## Crystals of space group P-4m2 and their band gap and volume per atom

The table below lists the band gap and volume per atom of 7 crystals of space group P-4m2, as calculated with LDA in VASP. The mean atomic mass is not a result of the calculations. It follows directly from the chemical formula.

| crystal | band gap (eV) | mean atomic mass (u) | volume per atom (Å³) |
|---|---|---|---|
| MgHgTe2 | 0.598 | 120 | 33.009 |
| MgCdTe2 | 1.436 | 98 | 32.795 |
| MgZnTe2 | 1.548 | 86 | 29.747 |
| TaNb3Co8 | 0.000 | 78 | 11.912 |
| ZrHfS4 | 0.585 | 66 | 19.467 |
| Ni2PtSi3 | 0.000 | 66 | 13.306 |
| BiSbO4 | 0.000 | 66 | 12.348 |

Along MgZnTe2 1.548 eV, MgCdTe2 1.436 eV, MgHgTe2 0.598 eV, where one element descends its group, the band gap falls steadily. As the band gap increases, the volume per atom mostly increases too.

MgZnTe2 and MgHgTe2 form an exception: with band gap values of 1.548 eV and 0.598 eV, the volume per atom of MgZnTe2 (29.747 Å³) is smaller than that of MgHgTe2 (33.009 Å³). Of the crystals in the table, 3 contain tellurium. Their mean band gap is 1.194 eV, and that of the others 0.146 eV.

LDA usually gives volumes slightly smaller than measured, and hence densities that are slightly too high.